This table covers 13 crystals that contain zirconium. For each of them it gives the mean nearest-neighbour distance and formation energy. The values come from PBEsol calculations run in Quantum ESPRESSO 7.5.

```
crystal,structure,mean nearest-neighbour distance (Å),formation energy (eV/atom)
Sr2ZrHfO6,I4/m,2.1754,-3.438
SrZr3O6,R32,2.0987,-3.049
ZrNb2GeO8,I-42m,1.9288,-2.563
ZrCdO3,R3c,2.0876,-2.506
PbZrO3,cubic perovskite,2.2411,-2.506
ZrCdO3,R32,2.1194,-2.474
Zr2SO,P-6m2,2.4326,-2.057
Zr3Hf2N5,C2/m,2.2397,-1.971
Zr2HfCN2,C2/m,2.2649,-1.673
ZrS2,Pca2_1,2.5132,-1.547
Zr2CN,P4/nmm,2.2760,-1.489
ZrGeN2,R-3m,2.2763,-0.697
Zr2Ti3Nb,P-6m2,2.7734,0.110
```

The formation energy ranges from -3.438 eV/atom for Sr2ZrHfO6 to 0.110 eV/atom for Zr2Ti3Nb. Where the formation energy is higher, the mean nearest-neighbour distance is mostly larger too. Compare ZrCdO3 (R3c) with Sr2ZrHfO6. ZrCdO3 (R3c) has the higher formation energy of the two, -2.506 eV/atom against -3.438 eV/atom. Its mean nearest-neighbour distance is still smaller, 2.0876 Å against 2.1754 Å. This pair is an exception.